# Results for crystals of space group C2/m: density and volume per atom

Using VASP at the PBEsol level, I obtained the density and volume per atom of 18 crystals of space group C2/m, as listed below. Unlike the other columns, the mean atomic mass comes from the formula and not from any calculation.

```
crystal,density (g/cm³),volume per atom (Å³),mean atomic mass (u)
Ta6O,16.3,16.0,157.39
Fe5SnN6,7.4,9.0,40.16
Fe5Ni2,8.6,10.9,56.66
Ti5NbO12,4.6,10.6,29.12
BaW2O6,7.4,15.0,66.78
SrCa2Te3,4.6,32.9,91.76
IrRu,17.8,13.7,146.64
Fe5Ni,8.4,11.1,56.32
AlGa2Sb3,6.5,22.6,88.62
La2FeCoO6,7.4,11.0,48.86
Hf8C3N3,13.3,13.4,107.57
Sr6ZnRu2O12,5.8,13.5,46.92
ZrTiZn2O6,4.9,12.4,36.58
Au,19.2,17.0,196.97
In2Ag,8.6,21.8,112.50
CeCO,6.5,14.3,56.04
MnCoPd2,10.1,13.4,81.68
NbVGa6,7.9,14.9,70.27
```

Crystals with a larger volume per atom mostly have a higher mean atomic mass as well. I note an exception in BaW2O6 and Hf8C3N3: BaW2O6 has the larger volume per atom (15.0 Å³, against 13.4 Å³ for Hf8C3N3), while its mean atomic mass of 66.78 u is lower than the 107.57 u of Hf8C3N3. The 4 crystals that contain iron have a mean volume per atom of 10.5 Å³. For the others the mean is 16.5 Å³. In this table SrCa2Te3 has the largest volume per atom, 32.9 Å³, and Fe5SnN6 the smallest, 9.0 Å³.